Calculations with PBEsol in VASP 6.6.1 give the formation energy, volume per atom and density of the 13 crystals of space group Pmm2 collected in the table. Note the difference in kind: the mean atomic mass comes from the formula, not from the calculations.

```
crystal       mean atomic mass (u)  formation energy (eV/atom)  volume per atom (Å³)  density (g/cm³)
Hg7Pd                       188.82                      -0.028                  23.5             13.4
CdHg3Te3Se                  146.99                      -0.223                  33.0              7.4
Ta3Nb3Sn2                   132.37                      -0.154                  18.2             12.1
TaNb3Sb2As2                 106.63                      -0.402                  19.0              9.3
In2CuAg                     100.26                       0.101                  18.7              8.9
Sn4TeSe2S                    99.06                      -0.382                  27.0              6.1
Zr2HfNbSe8                   90.47                      -0.898                  22.6              6.7
Mg2Cd2Te2SeS                 79.96                      -0.746                  29.3              4.5
Mo2AsN                       70.21                      -0.196                  12.9              9.0
Hf2NbGeO8                    54.21                      -2.807                  10.6              8.5
Al5NiRh2                     49.93                      -0.585                  13.8              6.0
Sr2NbSbO6                    48.59                      -2.463                  15.9              5.1
NbV3C2N2                     37.22                      -0.760                   9.3              6.7
```

There is a tendency for mean atomic mass and volume per atom to go together: a higher mean atomic mass generally comes with a larger volume per atom. The tendency has exceptions. One is Ta3Nb3Sn2, which has a higher mean atomic mass than Mg2Cd2Te2SeS (132.37 u against 79.96 u) but a volume per atom of 18.2 Å³, smaller than the 29.3 Å³ of Mg2Cd2Te2SeS.

These calculations cannot tell us whether every crystal listed can be made in practice, and several exist only on paper.